## Maximum gap near the Fermi level and maximum shift of a host atom of selected scandium interstitials

The table lists the maximum gap near the Fermi level and maximum shift of a host atom of 10 scandium interstitials, calculated at the PBEsol level with VASP 6.6.1.

<table>
<tr><th>crystal</th><th>crystal structure</th><th>defect</th><th>max. gap near the Fermi level (eV)</th><th>max. shift of a host atom (Å)</th></tr>
<tr><td>Sc2GaInO6</td><td>R3</td><td>Sc interstitial, cell of 41 atoms</td><td>2.3</td><td>0.7</td></tr>
<tr><td>ScInO3</td><td>P6_3/mmc</td><td>Sc interstitial, cell of 31 atoms</td><td>1.2</td><td>1.0</td></tr>
<tr><td>YScN2</td><td>P4/mmm</td><td>Sc interstitial, cell of 33 atoms</td><td>0.5</td><td>0.6</td></tr>
<tr><td>ScAlCO</td><td>P6_3mc</td><td>Sc interstitial, cell of 33 atoms</td><td>1.0</td><td>0.2</td></tr>
<tr><td>ScAl2GaN4</td><td>Cm</td><td>Sc interstitial, cell of 33 atoms</td><td>1.1</td><td>2.6</td></tr>
<tr><td>ScGa2InO6</td><td>P-3m1</td><td>Sc interstitial, cell of 31 atoms</td><td>1.7</td><td>0.4</td></tr>
<tr><td>Ba2ScCuO4</td><td>P4/mmm</td><td>Sc interstitial, cell of 33 atoms</td><td>0.8</td><td>0.9</td></tr>
<tr><td>La2YScO6</td><td>Amm2</td><td>Sc interstitial, cell of 31 atoms</td><td>2.8</td><td>0.2</td></tr>
<tr><td>RbMg4ScAs4</td><td>P2/m</td><td>Sc interstitial, cell of 31 atoms</td><td>0.3</td><td>0.3</td></tr>
<tr><td>MgSc2S4</td><td>spinel</td><td>Sc interstitial, cell of 29 atoms</td><td>1.3</td><td>1.8</td></tr>
</table>

For the 6 entries that contain oxygen, the mean maximum shift of a host atom amounts to 0.6 Å, as against 1.3 Å for the rest. Within this table, no clear relation between the maximum shift of a host atom and the maximum gap near the Fermi level is apparent.